**Calculated mean nearest-neighbour distance and density for crystals that contain germanium**

The following mean nearest-neighbour distance and density of 13 crystals that contain germanium were calculated with LAMMPS 22 Jul 2025 at the rigid-ion Morse level. The mean atomic mass needs no calculation of the crystal and is derived from the formula alone.

| crystal | mean nearest-neighbour distance (Å) | density (g/cm³) | mean atomic mass (u) |
|---|---|---|---|
| MgSi2GeO7 (C2) | 1.665 | 3.8 | 24 |
| Si2GeSnO8 (Pmmm) | 1.838 | 5.5 | 31 |
| TiGeO4 (P-3m1) | 1.736 | 2.3 | 31 |
| GeSn3O8 (Pmmm) | 1.972 | 6.8 | 46 |
| Ge3SnO8 (Pmmm) | 1.901 | 6.4 | 39 |
| GeSn3O8 (P-4m2) | 1.960 | 6.2 | 46 |
| CaGeO3 (R-3) | 1.940 | 4.6 | 32 |
| Zr2GeSnO8 (I-42m) | 1.947 | 6.3 | 42 |
| Zr2SiGeO8 (I-4) | 1.771 | 5.6 | 34 |
| Mg2SiGeSn2O10 (Cm) | 1.870 | 4.9 | 34 |
| SiGeO4 (Pmmm) | 1.843 | 5.1 | 27 |
| TiGeO4 (F-43m) | 1.729 | 2.3 | 31 |
| Zr2SiGeO8 (Cm) | 1.830 | 4.4 | 34 |

As a rule, though not strictly, densities and mean nearest-neighbour distances rise together in this table. Compare Zr2SiGeO8 (I-4) with CaGeO3: the density is 5.6 g/cm³ against 4.6 g/cm³, while the mean nearest-neighbour distance is 1.771 Å against 1.940 Å, so the mean nearest-neighbour distance of Zr2SiGeO8 (I-4) is smaller despite its higher density.